This table gathers Young's modulus and bulk modulus for 13 crystals that contain gallium. All of them came from MACE-MPA-0 calculations run in MACE 0.3.16. These results did not reveal which crystals could be made in practice. Some of them existed only on paper.

```
crystal      structure  Young's modulus (GPa)  bulk modulus (GPa)
AlGaBi2           P3m1                  45.16                  45
Al2Ga3As4N         R3m                  58.76                  73
GaInAs2         P4/mmm                  77.81                  67
Al2GaAs3            Cm                  90.46                  78
Al2Ga6As7P          Cm                  91.73                  72
Eu2Al5GaPt2       Amm2                  97.21                  77
Al5GaAs3N3        P3m1                  97.74                 106
GaFe2Pt          F-43m                 138.55                 192
Sc3GaO           Pm-3m                 159.98                 105
GaFeO3             R32                 171.22                 138
ScAlGa3InN6         Cm                 175.05                 140
GaInO3        P6_3/mmc                 184.19                 160
Sc3Ga2N5          C2/m                 268.09                 197
```

- The Young's modulus ranged from 45.16 GPa for AlGaBi2 to 268.09 GPa for Sc3Ga2N5.
- Crystals with a higher bulk modulus mostly had a higher Young's modulus as well.
- The tendency did not hold for GaFe2Pt and GaFeO3. Although GaFe2Pt had the higher bulk modulus, 192 GPa against 138 GPa, its Young's modulus was lower (138.55 GPa against 171.22 GPa).
- Averaged over the 3 crystals that contain scandium, the Young's modulus came to 201.04 GPa. For the others it was 105.28 GPa.